This screening covers 12 crystals of space group C222. For each crystal, the mean nearest-neighbour distance, maximum zone-centre phonon frequency without LO shift and density were computed at the MACE-MPA-0 level using MACE.

| crystal | mean nearest-neighbour distance (Å) | max. phonon at Γ, no LO shift (cm⁻¹) | density (g/cm³) |
|---|---|---|---|
| In8AuPd | 2.822 | 141.4 | 8.1 |
| ScGe2Sb3Se8 | 2.776 | 180.7 | 5.4 |
| NiAuSn8 | 2.752 | 159.2 | 8.1 |
| Ta2NbAl6 | 2.722 | 336.9 | 6.8 |
| Al4Pt2W3 | 2.648 | 326.0 | 12.8 |
| Zr2HfTiSe8 | 2.605 | 204.3 | 5.4 |
| Ta2NbSi6 | 2.588 | 394.5 | 7.9 |
| Ta2MoSi6 | 2.564 | 401.9 | 8.2 |
| Ti2MoSi4Ge2 | 2.561 | 370.5 | 5.7 |
| Ti2NbSi4Ge2 | 2.555 | 358.1 | 5.6 |
| ZrPb2O6 | 2.017 | 767.5 | 4.1 |
| Si3Sn9O16 | 1.929 | 648.4 | 5.6 |

The maximum zone-centre phonon frequency without LO shift of ZrPb2O6 is the highest in this set, at 767.5 cm⁻¹. At the other end, In8AuPd has a maximum zone-centre phonon frequency without LO shift of 141.4 cm⁻¹. The maximum zone-centre phonon frequency without LO shift generally decreases with increasing mean nearest-neighbour distance. This holds for most, though not necessarily all, of the crystals. An example against the trend is Ta2NbAl6. Its mean nearest-neighbour distance of 2.722 Å exceeds the 2.605 Å of Zr2HfTiSe8. Its maximum zone-centre phonon frequency without LO shift of 336.9 cm⁻¹ is nonetheless higher than that of Zr2HfTiSe8, which is 204.3 cm⁻¹.